Crystals that contain silicon and their calculated volume per atom and formation energy

What you see in the table are the volume per atom and formation energy of 19 crystals that contain silicon, calculated with LAK using VASP 6.6.1. Unlike the other columns, the mean atomic mass is fixed by the formula alone.

| crystal | structure | volume per atom (Å³) | mean atomic mass (u) | formation energy (eV/atom) |
|---|---|---|---|---|
| Li8SiGeO8 | Amm2 | 9.38 | 15.79 | -2.3943 |
| Ni3Si | Cu3Au type | 10.81 | 51.04 | -0.3180 |
| NbSiC2 | P3m1 | 12.42 | 36.25 | -0.0817 |
| CaLa2SiO6 | R-3 | 12.69 | 44.20 | -3.4565 |
| SiO2 | P6_222 | 13.57 | 20.03 | -3.0581 |
| CoPtSiGe | P4mm | 13.88 | 88.68 | -0.0766 |
| CoIrSi4 | P4/mmm | 13.92 | 60.58 | -0.3205 |
| Ni3PtSi8 | Pm-3m | 13.99 | 49.65 | -0.1997 |
| NiRu3Si8 | Pm-3m | 14.59 | 48.88 | -0.1877 |
| TiNbSi4 | Amm2 | 14.72 | 42.19 | -0.3777 |
| TiSiGe | F222 | 15.14 | 49.53 | -0.3075 |
| Si2Ge | Imm2 | 21.44 | 42.93 | 0.0230 |
| Si2Sn | antifluorite | 23.28 | 58.29 | 1.1125 |
| ZrSiO4 | F-43m | 23.44 | 30.55 | -3.2679 |
| Si2Ge3Sn | Cm | 24.71 | 65.46 | 0.0924 |
| Si3Ge4Pb | Amm2 | 24.71 | 72.75 | 0.1831 |
| Si2Sn | P-3m1 | 25.08 | 58.29 | 0.2676 |
| Si4Ge7Sn3 | R3m | 25.58 | 69.78 | 0.1149 |
| Si3Ge5Pb2 | Imm2 | 26.22 | 86.18 | 0.1863 |

In general, a higher formation energy comes with a larger volume per atom in this table, with some exceptions. NbSiC2 and ZrSiO4 go against the trend. NbSiC2 has the higher formation energy of the two (-0.0817 eV/atom versus -3.2679 eV/atom), but its volume per atom of 12.42 Å³ is smaller than the 23.44 Å³ we get for ZrSiO4. Group the crystals into those that contain tin, 4 of them, and the others. The mean volume per atom is 24.66 Å³ for the first group and 16.06 Å³ for the second.